Below are 11 films that contain titanium. Their surface energy and mean nearest-neighbour distance come from MACE-MPA-0 calculations carried out in MACE 0.3.16.

```
crystal        crystal structure    film  surface energy (J/m²)  mean nearest-neighbour distance (Å)
Ti6NO2(11-20)              P-31m  10.2 Å                   2.21                                 2.04
TiNiS2(010)                 Imm2   5.6 Å                   1.56                                 2.29
TiNb3O8(010)                Cmmm   6.9 Å                   0.54                                 1.94
HfTiN(010)                  Cmmm   3.7 Å                   2.23                                 2.09
TiMoN(100)                  Imma   4.1 Å                   2.09                                 2.00
TiTaO4(010)                 Cmmm  10.2 Å                   0.49                                 1.97
TiSi2(001)                  Fddd   8.5 Å                   1.75                                 2.54
TiNbO4(001)               P2_1/c   5.1 Å                   0.72                                 1.88
Ti2O3(001)                  Pnma  16.4 Å                   1.38                                 2.00
ZrTi2N3(110)              I4/mmm   8.7 Å                   1.26                                 2.08
TiCoMo(010)                 Ima2  11.7 Å                   2.56                                 2.45
```

The highest surface energy belongs to TiCoMo(010), at 2.56 J/m². The lowest belongs to TiTaO4(010), at 0.49 J/m². Comparing any two crystals, the one with the larger mean nearest-neighbour distance usually has the higher surface energy too. The tendency does not hold for TiNiS2(010) and Ti6NO2(11-20). Although TiNiS2(010) has the larger mean nearest-neighbour distance, 2.29 Å compared with 2.04 Å, its surface energy of 1.56 J/m² is lower than the 2.21 J/m² of Ti6NO2(11-20).